For 7 crystals of three elements I ran PBE calculations in VASP to get the volume per atom and density. The values are in the table. The mean atomic mass is not a result of the calculations. It follows from the formula.

| crystal | structure | volume per atom (Å³) | density (g/cm³) | mean atomic mass (u) |
|---|---|---|---|---|
| K2SiB2 | Immm | 29.17 | 1.46 | 25.6 |
| Sc2AlP3 | P-6m2 | 17.40 | 3.34 | 35.0 |
| WB3C2 | P6/mmm | 7.31 | 9.10 | 40.0 |
| HfCuSi3 | cubic perovskite | 17.89 | 6.06 | 65.3 |
| Ga2InAs3 | Cmc2_1 | 25.61 | 5.18 | 79.8 |
| Ta2PtS4 | Cmmm | 17.17 | 9.47 | 97.9 |
| RbAl2W3 | Immm | 24.16 | 7.92 | 115.2 |

The density and the volume per atom tend to move in opposite directions in this table, although a few rows break the pattern. RbAl2W3 and Sc2AlP3 do not fit the trend: density 7.92 g/cm³ against 3.34 g/cm³, yet volume per atom 24.16 Å³ against 17.40 Å³, so the volume per atom of RbAl2W3 is larger.

The higher density of RbAl2W3 comes from its heavier atoms. The mean atomic mass is 115.2 u for RbAl2W3 and 35.0 u for Sc2AlP3, which more than makes up for the larger volume per atom of RbAl2W3. K2SiB2 has the largest volume per atom in the table (29.17 Å³), and WB3C2 has the smallest volume per atom (7.31 Å³).